The table lists the elastic constant C12, estimated Vickers hardness and transverse speed of sound of 13 crystals of space group P3m1, which we calculate with LDA in VASP.

```json
[
  {"crystal": "B6Sb5As", "C12 (GPa)": 53.8, "estimated Vickers hardness (GPa)": 13.95, "transverse speed of sound (km/s)": 3.89},
  {"crystal": "GaInN2", "C12 (GPa)": 115.0, "estimated Vickers hardness (GPa)": 11.37, "transverse speed of sound (km/s)": 3.34},
  {"crystal": "GaB2SbAs2", "C12 (GPa)": 50.7, "estimated Vickers hardness (GPa)": 11.12, "transverse speed of sound (km/s)": 3.60},
  {"crystal": "Ga2AsP", "C12 (GPa)": 52.4, "estimated Vickers hardness (GPa)": 7.54, "transverse speed of sound (km/s)": 3.19},
  {"crystal": "Al2AsP", "C12 (GPa)": 57.7, "estimated Vickers hardness (GPa)": 6.38, "transverse speed of sound (km/s)": 3.68},
  {"crystal": "Ga3As2N", "C12 (GPa)": 67.5, "estimated Vickers hardness (GPa)": 6.23, "transverse speed of sound (km/s)": 2.70},
  {"crystal": "Al3SbP2", "C12 (GPa)": 46.9, "estimated Vickers hardness (GPa)": 5.93, "transverse speed of sound (km/s)": 3.49},
  {"crystal": "Ga2InAs2P", "C12 (GPa)": 43.9, "estimated Vickers hardness (GPa)": 5.90, "transverse speed of sound (km/s)": 2.73},
  {"crystal": "Al2GaSbP2", "C12 (GPa)": 46.8, "estimated Vickers hardness (GPa)": 5.73, "transverse speed of sound (km/s)": 3.18},
  {"crystal": "Ga3SbAs2", "C12 (GPa)": 43.0, "estimated Vickers hardness (GPa)": 5.71, "transverse speed of sound (km/s)": 2.61},
  {"crystal": "Al2GaSbAs2", "C12 (GPa)": 42.1, "estimated Vickers hardness (GPa)": 5.37, "transverse speed of sound (km/s)": 2.82},
  {"crystal": "Al3In3As5P", "C12 (GPa)": 45.6, "estimated Vickers hardness (GPa)": 5.16, "transverse speed of sound (km/s)": 2.70},
  {"crystal": "In2AsP", "C12 (GPa)": 48.0, "estimated Vickers hardness (GPa)": 4.55, "transverse speed of sound (km/s)": 2.38}
]
```

We see elastic constant C12 and estimated Vickers hardness move together in most rows: a crystal with a higher elastic constant C12 usually has a higher estimated Vickers hardness. The tendency does not hold for In2AsP and Ga2InAs2P. Although In2AsP has the higher elastic constant C12 of the two, 48.0 GPa against 43.9 GPa, its estimated Vickers hardness of 4.55 GPa is lower than the 5.90 GPa of Ga2InAs2P.